Below you will find 8 crystals that contain platinum. Their density and maximum atomic spin moment were calculated with PBEsol, and the unnamed code was the program used.

```
crystal      structure  density (g/cm³)  max. spin moment of an atom (μB)
NiPt2Ir2          C2/m            20.04                             0.211
Cr2Pd3Pt5           Pm            16.17                             2.352
Co3Pt       Cu3Au type            13.14                             1.770
Ni3Pt             Cmmm            13.10                             0.799
Co5NiPt2          Immm            13.08                             1.835
Fe2Ni4PdPt        Pmmm            11.32                             2.957
MnFe2Ni8Pt        Pmm2            10.32                             3.219
Mn4Co3Pt        P4/mmm            10.27                             3.289
```

Next, compare density and maximum atomic spin moment. In this table, a higher density usually goes along with a smaller maximum atomic spin moment. Not every pair follows it. Compare Cr2Pd3Pt5 and Ni3Pt: the density of Cr2Pd3Pt5 is 16.17 g/cm³, that of Ni3Pt is 13.10 g/cm³, but for the maximum atomic spin moment we find 2.352 μB for Cr2Pd3Pt5 and 0.799 μB for Ni3Pt, so the maximum atomic spin moment of Cr2Pd3Pt5 is larger. A quick scan shows that the density ranges from 10.27 g/cm³ for Mn4Co3Pt up to 20.04 g/cm³ for NiPt2Ir2.